Maximum atomic spin moment and density of states near the Fermi level, point defects in crystals that contain cobalt

The table lists maximum atomic spin moment and density of states near the Fermi level for 12 point defects in crystals that contain cobalt, calculated with LDA in the unnamed code.

| crystal | crystal structure | defect | max. spin moment of an atom (μB) | DOS within 0.4 eV of the Fermi level (states/eV per atom) |
|---|---|---|---|---|
| GdCo3B2 | P6/mmm | C-doped, cell of 36 atoms | 6.875 | 0.5 |
| MnGaCo2 | Heusler | Ge-doped, cell of 32 atoms | 2.639 | 0.6 |
| Ti4Co7Ge6 | Im-3m | Co-on-Ti antisite, cell of 34 atoms | 0.841 | 0.7 |
| CoSi | CsCl type | Cu-doped, cell of 32 atoms | 0.168 | 0.8 |
| CoO | R-3m | Co vacancy, cell of 27 atoms | 2.142 | 0.9 |
| CoNiCu2 | P4mm | Ir-doped, −3.6% biaxial strain in the (001) plane, cell of 36 atoms | 1.559 | 0.9 |
| Fe3CoNi8 | P2/m | Ni vacancy (site 5 of 5), cell of 23 atoms | 2.682 | 0.9 |
| Fe3CoB2 | Fmm2 | Fe-on-Co antisite, +1.6% biaxial strain in the (010) plane, cell of 24 atoms | 1.595 | 0.9 |
| Co3Pd | Pmm2 | 8.33% Cu | 1.735 | 1.0 |
| FeCo2Pt | C2/m | 5.56% Ni | 2.406 | 1.2 |
| Co2Ni2Pd | I4mm | Pt-doped, cell of 25 atoms | 1.736 | 1.2 |
| MnCoNi3Pt3 | P-4m2 | C interstitial, cell of 33 atoms | 2.852 | 1.3 |

Between maximum atomic spin moment and density of states near the Fermi level the table shows no evident link. The 4 crystals that contain nickel have a mean density of states near the Fermi level of 1.1 states/eV per atom, the rest 0.8 states/eV per atom.